**Results for films that contain oxygen: surface energy, density of states near the Fermi level and work function**

The table lists surface energy, density of states near the Fermi level and work function for 6 films that contain oxygen. We compute all values with RPBE in SIESTA.

```
crystal      crystal structure    film  surface energy (J/m²)  DOS within 0.2 eV of the Fermi level (states/eV per atom)  work function (eV)
VMnO4(100)                Cmmm   6.3 Å                  0.393                                                        0.3                6.19
VO2(001)              P4_2/mnm   4.3 Å                  1.280                                                        0.3                4.81
CuO(101)              P4_2/mmc   7.7 Å                  0.649                                                        0.7                5.31
Ti2O3(0001)               R-3c   6.9 Å                  1.383                                                        1.3                2.45
HfWO4(100)                Cmmm  10.2 Å                  0.806                                                        0.5                4.50
PtOsO4(010)               Cmmm   6.4 Å                  0.504                                                        0.5                6.39
```

For the work function, PtOsO4(010) leads the table with 6.39 eV, and Ti2O3(0001) comes last with 2.45 eV. The table shows the surface energy mostly running against the work function: larger work function, lower surface energy. Not every pair follows the pattern. For VO2(001) and HfWO4(100), the work functions are 4.81 eV and 4.50 eV, so VO2(001) has the larger work function, yet the surface energies are 1.280 J/m² and 0.806 J/m², and the surface energy of VO2(001) is the higher one.